# Table of electron affinity, ionisation energy and band gap for films that contain tin

The table lists electron affinity, ionisation energy and band gap for 7 films that contain tin. All values were calculated at the PBE+rVV10L level with VASP 6.6.1. The crystal structures were relaxed beforehand with PBE.

```
crystal             crystal structure    film  electron affinity (eV)  ionisation energy (eV)  band gap (eV)
SnPb4Te2Se3(11-20)                R3m   8.9 Å                    3.81                    4.74           0.93
HfSnO4(001)                      P2/c   7.9 Å                    3.88                    5.97           2.09
SnS(010)                         Pnma   8.0 Å                    4.05                    5.07           1.02
Ge2Sn3C(11-20)                   P3m1   4.1 Å                    4.08                    4.50           0.42
SnGeSiC(11-20)                   P3m1   7.5 Å                    4.44                    4.59           0.15
TiSnS4(110)                      Imma  10.2 Å                    5.43                    6.29           0.86
SnO2(100)                        Pbcn   4.8 Å                    6.60                    7.86           1.26
```

The ionisation energy ranges from 4.50 eV for Ge2Sn3C(11-20) to 7.86 eV for SnO2(100). Crystals with a higher ionisation energy mostly have a larger band gap as well. TiSnS4(110) and SnS(010) go against this tendency. TiSnS4(110) has the higher ionisation energy (6.29 eV against 5.07 eV), but its band gap is smaller (0.86 eV against 1.02 eV).